### Survey of volume per atom and shear modulus across crystals of space group R3m

The volume per atom and shear modulus tabulated here were calculated for 7 crystals of space group R3m. The calculations used PET-OMat-S and were run in UPET. Unlike the other columns, the mean atomic mass is taken from the formula rather than from the calculations.

| crystal | volume per atom (Å³) | shear modulus (GPa) | mean atomic mass (u) |
|---|---|---|---|
| HfTi3C3N | 10.661 | 169 | 46.52 |
| LiFe6Si3Ge | 12.059 | 66 | 45.35 |
| Li3Hf2Ir3B | 13.941 | 66 | 107.25 |
| Ca4SiGe7 | 24.275 | 38 | 58.07 |
| Al5Sb4As | 28.855 | 29 | 69.69 |
| Al3InSb3As | 29.889 | 27 | 79.50 |
| In3B2As5 | 22.977 | 26 | 74.07 |

The volume per atom and the shear modulus broadly move in opposite directions: entries whose volume per atom is larger mostly have a shear modulus that is lower. One departure from the trend involves Al5Sb4As and In3B2As5. The volume per atom is 28.855 Å³ for Al5Sb4As and 22.977 Å³ for In3B2As5, whereas the shear modulus is 29 GPa and 26 GPa respectively, so the shear modulus of Al5Sb4As is higher despite its larger volume per atom. The shear modulus ranges from 26 GPa for In3B2As5 up to 169 GPa for HfTi3C3N.